For 11 crystals of two elements, the Fermi velocity and density were calculated with PBE, using Quantum ESPRESSO, and the results are collected in the following table. No calculation is needed for the mean atomic mass, which is determined by the formula of each crystal.

| crystal | structure | mean Fermi velocity (×10⁵ m/s) | mean atomic mass (u) | density (g/cm³) |
|---|---|---|---|---|
| AlCu | WC type | 8.28 | 45.3 | 5.5 |
| ScTe | rock salt | 5.48 | 86.3 | 5.6 |
| MgAg3 | Cu3Au type | 12.78 | 87.0 | 8.0 |
| WSe3 | ReO3 type | 5.65 | 105.2 | 5.8 |
| AlW | Cmmm | 6.88 | 105.4 | 11.3 |
| WP | rock salt | 5.48 | 107.4 | 11.7 |
| Ag3Sb | Pmm2 | 8.69 | 111.3 | 9.2 |
| CuIr | WC type | 2.92 | 127.9 | 15.7 |
| NiPt3 | Cu3Au type | 2.90 | 161.0 | 18.4 |
| InBi | NiAs type | 7.81 | 161.9 | 8.4 |
| YPt3 | Cu3Au type | 3.92 | 168.5 | 16.0 |

The Fermi velocity ranges from 2.90 ×10⁵ m/s for NiPt3 to 12.78 ×10⁵ m/s for MgAg3. The density and the Fermi velocity are seen to move in opposite directions in most cases, so that crystals with a higher density tend to show a lower Fermi velocity. If Ag3Sb is compared with ScTe, the tendency is seen to be reversed. The density of Ag3Sb (9.2 g/cm³) is higher than that of ScTe (5.6 g/cm³), whereas its Fermi velocity (8.69 ×10⁵ m/s) is higher than that of ScTe (5.48 ×10⁵ m/s).